The values in the table are not measured but calculated: minimum direct gap and formation energy for 9 crystals that contain carbon, obtained with PBEsol in VASP.

```
crystal  structure  minimum direct gap (eV)  formation energy (eV/atom)
Cu2CN2      I4/mmm                    1.270                        0.35
CdCS3         R-3c                    1.413                        0.01
LiAgCS3         Cc                    1.534                       -0.21
CaAsCN         R3m                    1.456                       -0.26
Sn3CO8         R3m                    0.436                       -1.01
SnC3O8          C2                    2.878                       -1.12
Hf2CN4       P-3m1                    2.647                       -1.26
Sn3CO8          C2                    1.769                       -1.46
Si3CO8         R3m                    5.069                       -2.27
```

In this set, no crystal has a formation energy above that of Cu2CN2 (0.35 eV/atom), and none has one below that of Si3CO8 (-2.27 eV/atom). On the whole, the formation energy decreases as the minimum direct gap increases. Not every pair follows this. Although CdCS3 has a larger minimum direct gap than Sn3CO8 (R3m) (1.413 eV against 0.436 eV), its formation energy is higher (0.01 eV/atom against -1.01 eV/atom).